# Crystals that contain yttrium: volume per atom and density

The table that follows gathers 8 crystals that contain yttrium together with their volume per atom and density. The values are not measured but calculated, with PBE as implemented in VASP 6.6.1. I have included the mean atomic mass for reference. It is taken from the formula, not computed.

| crystal | structure | volume per atom (Å³) | mean atomic mass (u) | density (g/cm³) |
|---|---|---|---|---|
| Y2F | Pbcn | 22.3 | 65.6 | 4.88 |
| Y2Si2F | P-3m1 | 19.2 | 50.6 | 4.38 |
| YTl4P | F-43m | 28.3 | 156.2 | 9.15 |
| YPdCl5 | P4/mmm | 25.4 | 53.2 | 3.48 |
| Y3N | Cu3Au type | 21.6 | 70.2 | 5.38 |
| LiY3 | R-3 | 32.0 | 68.4 | 3.55 |
| Y2F3 | P4/nmm | 21.1 | 47.0 | 3.70 |
| Y2I3 | P-3m1 | 33.1 | 111.7 | 5.61 |

The largest volume per atom in the table belongs to Y2I3 and the smallest to Y2Si2F. By and large, mean atomic mass and volume per atom move in the same direction in this table. I note an exception in Y3N and YPdCl5. Although Y3N has a higher mean atomic mass (70.2 u) than YPdCl5 (53.2 u), its volume per atom of 21.6 Å³ is smaller than the 25.4 Å³ found for YPdCl5.